# Computed minimum direct gap, ionisation energy and electron affinity of selected films that contain oxygen

The minimum direct gap, ionisation energy and electron affinity in this table were calculated for 11 films that contain oxygen with r2SCAN. The calculations were run in VASP 6.6.1. Before these calculations, the structures were relaxed with PBE.

```
crystal       crystal structure                   film  minimum direct gap (eV)  ionisation energy (eV)  electron affinity (eV)
CsKO(11-20)                   –  8 Å, K at the surface                      0.7                   1.758                     1.1
Bi2TeO2(101)             I4/mmm                  7.7 Å                      1.5                   4.355                     3.2
Bi2SeO2(101)             I4/mmm                  3.7 Å                      2.2                   5.348                     3.4
MgO(001)                  Pm-3n                  6.6 Å                      0.8                   4.298                     3.5
HfGeO4(001)              I4_1/a                 10.6 Å                      4.3                   7.933                     3.9
YNbO4(100)                 P2_1                 10.4 Å                      3.3                   7.105                     3.9
AlInO3(100)                C2/m                 12.8 Å                      3.1                   6.972                     4.0
Ta2O5(010)                 Cmmm                 19.7 Å                      2.3                   5.898                     4.6
ZnO(10-10)             wurtzite                  8.5 Å                      1.4                   6.038                     4.7
MgTiO3(001)                C2/m                 17.8 Å                      2.5                   8.414                     5.9
GeO2(0001)               P3_221                  5.8 Å                      2.5                   8.576                     6.1
```

GeO2(0001) shows the largest electron affinity in the table (6.1 eV), while the smallest belongs to CsKO(11-20) (1.1 eV). Crystals with a higher ionisation energy mostly also have a larger electron affinity. HfGeO4(001) goes against this trend. Its ionisation energy is higher than that of ZnO(10-10), 7.933 eV against 6.038 eV. Yet its electron affinity is smaller, 3.9 eV against 4.7 eV.